Point defects in crystals that contain selenium: distance to the site's neighbours, change in volume per atom and maximum gap near the Fermi level

The table lists the distance to the site's neighbours, change in volume per atom and maximum gap near the Fermi level of 8 point defects in crystals that contain selenium, calculated with PBE+D3(BJ) in GPAW 26.7.0.

```
crystal    crystal structure                                                                defect  mean distance to neighbours (Å)  change in volume (%)  max. gap near the Fermi level (eV)
ZrSeS                   C2/m                                                                 25% N                           2.0533                  -3.1                                0.43
Hf2Se3S                P-3m1                                            Bi-doped, cell of 36 atoms                           3.0087                   0.7                                0.36
As2Se3                  C2/m                                             S-doped, cell of 30 atoms                           2.5066                  -0.6                                0.59
WSeS                   P-3m1                                                               12.5% P                           2.4296                  -1.3                                0.61
W4Te3Se5                P3m1                                            As-doped, cell of 36 atoms                           2.5509                  -1.1                                0.23
Ga2TeSe                  R3m                        25% Cl, −1% biaxial strain in the (0001) plane                           2.6035                  -0.3                                0.30
WMoSe2S2                P3m1  Cl-doped, +1.5% biaxial strain in the (0001) plane, cell of 24 atoms                           2.5105                  -0.2                                0.50
WMo3Se2S6               Pmm2                                            Br-doped, cell of 24 atoms                           2.6069                   0.0                                0.52
```

On the whole, the distance to the site's neighbours is larger where the change in volume per atom is larger. Not all crystals follow this. S-doped As2Se3 has a larger change in volume per atom than As-doped W4Te3Se5 (-0.6 % against -1.1 %) but a smaller distance to the site's neighbours (2.5066 Å against 2.5509 Å). At 0.7 %, the change in volume per atom of Bi-doped Hf2Se3S is the largest in the table. At -3.1 %, that of ZrSeS with 25% N is the smallest.